So we have 8 titanium-doped crystals. For each, the table shows the density of states near the Fermi level, change in volume per atom, substitution energy and distance to the site's neighbours, calculated with r2SCAN+SOC. The code was the unnamed code.

```
crystal    crystal structure                      defect  DOS within 0.4 eV of the Fermi level (states/eV per atom)  change in volume (%)  substitution energy (eV)  mean distance to neighbours (Å)
Pd                       fcc  Ti-doped, cell of 27 atoms                                                      1.397                −0.157                      −3.5                           2.7251
VMoB4                   Pmmm  Ti-doped, cell of 24 atoms                                                      0.406                 0.910                      −1.3                           2.3512
VIr3              Cu3Au type  Ti-doped, cell of 32 atoms                                                      0.566                 0.407                      −1.2                           2.7209
TaC                rock salt  Ti-doped, cell of 54 atoms                                                      0.280                −0.234                      −1.1                           2.2265
NbIr                  P4/mmm  Ti-doped, cell of 32 atoms                                                      0.826                −0.309                      −0.5                           2.8098
HfB2                  P6/mmm  Ti-doped, cell of 24 atoms                                                      0.105                −1.519                       0.1                           2.4730
Hf4Co7Ge6              Im-3m  Ti-doped, cell of 34 atoms                                                      0.519                −0.848                       0.4                           2.7339
LuH2                fluorite  Ti-doped, cell of 24 atoms                                                      0.200                −4.188                       1.2                           2.0085
```

The density of states near the Fermi level runs from 0.105 states/eV per atom for Ti-doped HfB2 up to 1.397 states/eV per atom for Ti-doped Pd. Now compare the density of states near the Fermi level with the distance to the site's neighbours. A higher density of states near the Fermi level mostly comes with a larger distance to the site's neighbours. The trend isn't perfect. Compare Ti-doped TaC with Ti-doped HfB2. Density of states near the Fermi level: 0.280 states/eV per atom and 0.105 states/eV per atom. Distance to the site's neighbours: 2.2265 Å and 2.4730 Å. So Ti-doped TaC has the higher density of states near the Fermi level, but its distance to the site's neighbours is smaller.

The defect energies are for neutral defects. The reference is the pure elements, which the atoms are exchanged with.